Density of states near the Fermi level, outward shift of the neighbours and maximum shift of a host atom of molybdenum vacancies

VASP calculations with PBEsol gave the density of states near the Fermi level, outward shift of the neighbours and maximum shift of a host atom of the 6 molybdenum vacancies tabulated below.

| crystal | crystal structure | defect | DOS within 0.4 eV of the Fermi level (states/eV per atom) | mean outward shift of neighbours (Å) | max. shift of a host atom (Å) |
|---|---|---|---|---|---|
| W2Mo2Si5Ge3 | Pm | Mo vacancy (next to 5 Ge and 5 Si), cell of 23 atoms | 0.17 | −0.054 | 0.113 |
| WMoAs2P2 | Cm | Mo vacancy, cell of 35 atoms | 0.28 | −0.047 | 0.124 |
| NbMo3N4 | P-6m2 | Mo vacancy (site 2 of 2), cell of 31 atoms | 0.36 | 0.023 | 0.096 |
| TaWMo2N4 | P2/m | Mo vacancy (site 1 of 2), cell of 31 atoms | 0.39 | 0.013 | 0.087 |
| MoP | WC type | Mo vacancy, cell of 35 atoms | 0.40 | −0.052 | 0.062 |
| TaWMo2 | Heusler | Mo vacancy, cell of 31 atoms | 0.58 | −0.043 | 0.093 |

The maximum shift of a host atom is largest for the Mo vacancy in WMoAs2P2 and smallest for the Mo vacancy in MoP, at 0.124 Å and 0.062 Å. Maximum shift of a host atom and density of states near the Fermi level tend to run opposite ways: a larger maximum shift of a host atom mostly means a lower density of states near the Fermi level. The tendency fails for the Mo vacancy in WMoAs2P2 compared with the Mo vacancy in W2Mo2Si5Ge3: maximum shift of a host atom 0.124 Å against 0.113 Å, yet density of states near the Fermi level 0.28 states/eV per atom against 0.17 states/eV per atom, so its density of states near the Fermi level is higher despite its larger maximum shift of a host atom.